The maximum shift of a host atom and defect formation energy given here for 8 point defects in crystals that contain titanium came from MACE-MPA-0 calculations run in MACE 0.3.16.

```
crystal      crystal structure                                             defect  max. shift of a host atom (Å)  defect formation energy (eV)
Mg2TiGeO6                   R3         Mg vacancy (site 2 of 2), cell of 39 atoms                            0.2                          7.94
Ti4Si7Ge                    C2         Ti vacancy (site 3 of 3), cell of 23 atoms                            0.2                          3.39
Ti                         hcp                  Ti interstitial, cell of 37 atoms                            0.4                          2.76
SrCaTi2O6                I-42m                Ti-on-Ca antisite, cell of 40 atoms                            0.5                          2.40
ZrTi3N4                  Pm-3m         N vacancy (next to 6 Ti), cell of 31 atoms                            0.1                          2.16
TiTa2NbAl12               Pmmm  Ta-on-Al antisite (site 6 of 6), cell of 32 atoms                            0.0                          1.37
Ti2Al5                    R-3m         Al vacancy (site 3 of 3), cell of 27 atoms                            0.1                          0.61
TiRu                 CsCl type                   O interstitial, cell of 33 atoms                            0.4                         -1.16
```

Across these crystals, the defect formation energy and the maximum shift of a host atom varied without any clear relation to each other.